**Calculated density and volume per atom for crystals that contain carbon**

The table gives calculated values of the density and volume per atom for 10 crystals that contain carbon. The calculations were done in VASP 6.6.1 with PBE.

<table>
<tr><th>crystal</th><th>density (g/cm³)</th><th>volume per atom (Å³)</th></tr>
<tr><td>PC5 (P-31m)</td><td>2.2</td><td>11.36</td></tr>
<tr><td>Si2C3 (R-3m)</td><td>2.9</td><td>10.43</td></tr>
<tr><td>AlC (rock salt)</td><td>3.3</td><td>9.72</td></tr>
<tr><td>CsC (P6_3/mmc)</td><td>3.9</td><td>30.75</td></tr>
<tr><td>ZrB4C (Amm2)</td><td>4.6</td><td>8.80</td></tr>
<tr><td>Sn2C3 (Pn-3m)</td><td>5.9</td><td>15.52</td></tr>
<tr><td>TaC5 (I4/mmm)</td><td>7.3</td><td>9.15</td></tr>
<tr><td>Ti2WC3 (P-3m1)</td><td>8.5</td><td>10.25</td></tr>
<tr><td>ZrHf2C3 (P-3m1)</td><td>10.5</td><td>12.71</td></tr>
<tr><td>PtC (CsCl type)</td><td>15.5</td><td>11.06</td></tr>
</table>

The volume per atom ranges from 8.80 Å³ for ZrB4C up to 30.75 Å³ for CsC. Knowing the density of a crystal here does not say much about its volume per atom. To obtain the density, the mean atomic mass in u is divided by the volume per atom in Å³, and the quotient is multiplied by 1.6605 to give g/cm³.